### Results for crystals of space group R3m that contain phosphorus: mean nearest-neighbour distance, Young's modulus and elastic constant C33

For 15 crystals of space group R3m that contain phosphorus, the mean nearest-neighbour distance, Young's modulus and elastic constant C33 were calculated with PBE using VASP 6.6.1. The results are tabulated below. Mean atomic masses were taken from the formulas, not from the calculations.

```
crystal      mean atomic mass (u)  mean nearest-neighbour distance (Å)  Young's modulus (GPa)  C33 (GPa)
In4SbAsP2                    89.7                               2.6332                   61.9         95
AlIn4As4P                    81.7                               2.5878                   72.3        104
Al4Sb2AsP                    57.2                               2.5159                   85.6        121
Al3In2As3P2                  59.7                               2.4750                   89.8        128
Ga4SbAsP2                    67.2                               2.4381                   92.1        129
Al2Ga3As4P                   59.4                               2.4518                  103.5        137
Al4SbAsP2                    45.8                               2.4388                   98.5        139
Ga2AsP                       61.3                               2.4119                  111.7        145
Ga5As2P3                     59.1                               2.4072                  114.4        150
Al5As2P3                     37.8                               2.4063                  110.7        152
Al4InP5                      37.8                               2.3948                  109.0        154
Al3Ga2AsP4                   41.9                               2.3918                  116.9        157
Al5AsP4                      33.4                               2.3910                  114.8        158
B4SbAsP2                     37.7                               2.0163                  278.8        334
B4P3N                        18.8                               1.8225                  320.5        482
```

The Young's modulus ranged from 61.9 GPa for In4SbAsP2 up to 320.5 GPa for B4P3N. A higher elastic constant C33 tended to go with a higher Young's modulus in this table. One case ran the other way: Al4InP5, with the higher elastic constant C33 (154 GPa against 145 GPa for Ga2AsP), had a Young's modulus of 109.0 GPa, lower than the 111.7 GPa of Ga2AsP. Series: B4SbAsP2 278.8 GPa, Al4SbAsP2 98.5 GPa, Ga4SbAsP2 92.1 GPa, In4SbAsP2 61.9 GPa. Down the group, the Young's modulus fell at each step.